## Computed minimum direct gap and effective electron mass for crystals of three elements

I calculated the minimum direct gap and effective electron mass of 7 crystals of three elements with HLE17 in VASP and list the results in the table below. Before these calculations, I relaxed the crystal structures with a different method, HSE06.

| crystal | minimum direct gap (eV) | electron mass (mₑ) |
|---|---|---|
| HfPbN2 (P4/nmm) | 1.23 | 0.28 |
| SbNO (I2_12_12_1) | 2.01 | 0.71 |
| K2PtCl6 (Fm-3m) | 2.22 | 1.00 |
| Rb2PtCl6 (Fm-3m) | 2.30 | 1.16 |
| Cs2PtCl6 (Fm-3m) | 2.40 | 1.50 |
| Zr3TiO8 (I-42m) | 3.59 | 3.36 |
| LaTaO4 (Cmc2_1) | 2.95 | 5.64 |

A larger effective electron mass mostly goes along with a larger minimum direct gap in this set. An exception is found for LaTaO4 and Zr3TiO8: the effective electron mass of LaTaO4 is larger (5.64 mₑ against 3.36 mₑ), yet its minimum direct gap is smaller (2.95 eV against 3.59 eV). Among the crystals, 3 contain oxygen. Their mean minimum direct gap is 2.85 eV, compared with 2.04 eV for the others.